Here we compare 17 films that contain nickel in terms of their net spin moment per atom and density of states near the Fermi level. The values were computed with PW91, using SIESTA 5.4.2. Before these calculations, all structures were relaxed with PBEsol.

| crystal | crystal structure | film | net moment per atom (μB) | DOS within 0.2 eV of the Fermi level (states/eV per atom) |
|---|---|---|---|---|
| NiPd(10-10) | R-3m | 5.4 Å | 0.6 | 1.61 |
| CoNiPt2(110) | Pmmm | 4.3 Å | 0.9 | 1.50 |
| InCo3Ni3Pd2(11-20) | – | 8 Å, In at the surface | 0.8 | 1.22 |
| Co3Ni3Pd2Pt(11-20) | – | 8 Å, Pt at the surface | 1.0 | 1.22 |
| CoNiPd(11-20) | – | 8 Å, Pd at the surface | 1.0 | 1.16 |
| FeCo3Ni3Pd2(11-20) | – | 8 Å, Fe at the surface | 1.3 | 1.14 |
| FeNi3(100) | I4/mmm | 7.0 Å | 1.2 | 1.10 |
| Mn2CoNi(110) | P4/mmm | 8.1 Å | 2.1 | 1.10 |
| NiCu(10-10) | R-3m | 5.0 Å | 0.2 | 1.04 |
| MnNi3(111) | Cu3Au type | 8.1 Å | 1.3 | 1.03 |
| FeCoNi2(110) | Pmmm | 6.0 Å | 1.5 | 0.95 |
| Ni2Cu3(001) | C2/m | 10.6 Å | 0.1 | 0.91 |
| Y4CrNi3(001) | – | 11 Å, Cr at the surface | 0.5 | 0.89 |
| MnFeNiPd(110) | P4mm | 3.8 Å | 2.0 | 0.86 |
| Fe2Ni2AsP(11-20) | R-3m | 5.6 Å | 0.5 | 0.85 |
| FeNi(101) | P4/mmm | 10.1 Å | 1.7 | 0.83 |
| MnCoNi2B2(110) | Fmm2 | 7.2 Å | 0.6 | 0.72 |

Of the crystals in the table, Mn2CoNi(110) has the largest net spin moment per atom, at 2.1 μB, and Ni2Cu3(001) the smallest, at 0.1 μB. In this table, the density of states near the Fermi level and the net spin moment per atom show no clear relation to each other. NiCu(10-10) and MnNi3(111) have almost equal density of states near the Fermi level, 1.04 states/eV per atom and 1.03 states/eV per atom, yet their net spin moment per atom is quite different: 0.2 μB for the first and 1.3 μB for the second.